### Effective hole mass, elastic constant C12, elastic constant C13 and elastic constant C33 of crystals that contain scandium

For 6 crystals that contain scandium, the effective hole mass, elastic constant C12, elastic constant C13 and elastic constant C33 given here were computed at the HSE06 level using the unnamed code.

```
crystal    structure  hole mass (mₑ)  C12 (GPa)  C13 (GPa)  C33 (GPa)
Ca2ScBiO6        R-3             1.2      115.3       78.7      167.2
YScCO         P6_3mc             1.1       89.2       95.8      246.1
ScSiO           R-3m             0.8       85.4       73.7      195.5
ScAgO2          R-3m             0.7       66.7       78.2      347.8
Sc4GaN5         R-3m             0.6      128.3       95.5      465.0
ScAuO2          R-3m             0.4       73.0      107.9      383.1
```

Among the crystals listed, Ca2ScBiO6 has the largest effective hole mass, at 1.2 mₑ, while ScAuO2 has the smallest, at 0.4 mₑ. The effective hole masses and elastic constants C33 broadly run against each other: where the effective hole mass is larger, the elastic constant C33 is mostly lower. A case that does not fit is the comparison of YScCO (effective hole mass 1.1 mₑ, elastic constant C33 246.1 GPa) with ScSiO (effective hole mass 0.8 mₑ, elastic constant C33 195.5 GPa), where the larger effective hole mass is accompanied by a higher elastic constant C33.